## Table of maximum zone-centre phonon frequency without LO shift, shear modulus, bulk modulus and elastic constant C11 for crystals that contain vanadium

The table lists the maximum zone-centre phonon frequency without LO shift, shear modulus, bulk modulus and elastic constant C11 of 10 crystals that contain vanadium. All values were calculated with SevenNet-0 in SevenNet.

| crystal | max. phonon at Γ, no LO shift (cm⁻¹) | shear modulus (GPa) | bulk modulus (GPa) | C11 (GPa) |
|---|---|---|---|---|
| Zr2V (P-6m2) | 168 | 20.1 | 98.80 | 124.04 |
| HfVB2 (P4/mmm) | 544 | 96.1 | 207.21 | 341.67 |
| TiVMoN3 (P3m1) | 586 | 65.7 | 348.77 | 454.07 |
| V4AlTe8 (F-43m) | 270 | 13.8 | 18.25 | 31.94 |
| Nb3VC4 (Pm-3m) | 484 | 123.0 | 320.60 | 576.61 |
| V3AlO6 (R3) | 604 | 41.3 | 181.31 | 248.12 |
| VMnAs2 (P-3m1) | 252 | 27.1 | 84.34 | 101.93 |
| V6CN2 (P312) | 571 | 73.2 | 233.89 | 318.56 |
| V2Co (I4/mcm) | 352 | 43.8 | 203.82 | 231.03 |
| V6SnPb (Pm-3) | 215 | 41.6 | 145.49 | 216.91 |

There is a trend. A higher maximum zone-centre phonon frequency without LO shift tends to go with a higher elastic constant C11. V3AlO6 has a higher maximum zone-centre phonon frequency without LO shift than Nb3VC4 (604 cm⁻¹ against 484 cm⁻¹). Yet its elastic constant C11 is lower: 248.12 GPa against 576.61 GPa.